Change in volume per atom and distance to the site's neighbours across point defects in crystals that contain nitrogen

Here are 6 point defects in crystals that contain nitrogen, each with its change in volume per atom and distance to the site's neighbours as calculated with PBE in VASP.

```
crystal  crystal structure    defect  change in volume (%)  mean distance to neighbours (Å)
Si3N4                I-43d   12.5% C                 2.293                           1.8259
Sc2AlN3               Immm   16.7% C                 1.927                           2.2140
VN                 WC type     25% C                 1.759                           2.0736
Al2PN                 P3m1  12.5% Cd                 1.499                           2.2059
ZrHfN2               P-6m2    25% Na                 0.707                           2.3742
Zr4HfN5               R-3m     20% O                 0.185                           2.3507
```

By change in volume per atom, Si3N4 with 12.5% C comes out on top with 2.293 % and Zr4HfN5 with 20% O at the bottom with 0.185 %. Where the change in volume per atom is larger, the distance to the site's neighbours is usually smaller. Sc2AlN3 with 16.7% C and VN with 25% C go against this. Sc2AlN3 with 16.7% C has the larger change in volume per atom (1.927 % against 1.759 %), yet its distance to the site's neighbours is larger (2.2140 Å against 2.0736 Å).